Computed values of formation energy, density and lattice parameter a, crystals of space group Pm-3n

Listed below are the formation energy, density and lattice parameter a of 11 crystals of space group Pm-3n, as calculated with SevenNet-0 in SevenNet 0.13.0. The column with the mean atomic mass needs no calculation, since the formula alone determines it.

```
crystal,formation energy (eV/atom),density (g/cm³),a (Å),mean atomic mass (u)
PtW3,-0.1293,19.32,5.0441,186.65
ReW3,-0.1090,18.99,5.0534,184.43
PtMo3,-0.2254,12.68,5.0198,120.73
Ru3As,0.2043,11.11,4.8350,94.53
V3Pt,-0.4399,10.32,4.8194,86.98
V3Pb,0.2647,9.41,5.0270,90.01
V3Sn,-0.0628,7.38,4.9631,67.88
V3Co,-0.1927,7.02,4.6449,52.94
V3Ge,-0.3379,6.91,4.7670,56.36
V3Ga,-0.1822,6.73,4.7884,55.64
V3Si,-0.4696,5.76,4.7080,45.23
```

On the whole, a higher mean atomic mass tends to come with a larger lattice parameter a. PtW3 and ReW3 go against this tendency. With a mean atomic mass of 186.65 u, PtW3 is above ReW3 (184.43 u), while the lattice parameter a of PtW3, 5.0441 Å, is smaller than that of ReW3, 5.0534 Å.

The lattice parameter a increases step by step through the series V3Si 4.7080 Å, V3Ge 4.7670 Å, V3Sn 4.9631 Å, V3Pb 5.0270 Å. ReW3 has the largest lattice parameter a of all entries (5.0534 Å), while V3Co has the smallest (4.6449 Å). The 7 crystals that contain vanadium have a mean lattice parameter a of 4.8168 Å, while the others average 4.9881 Å.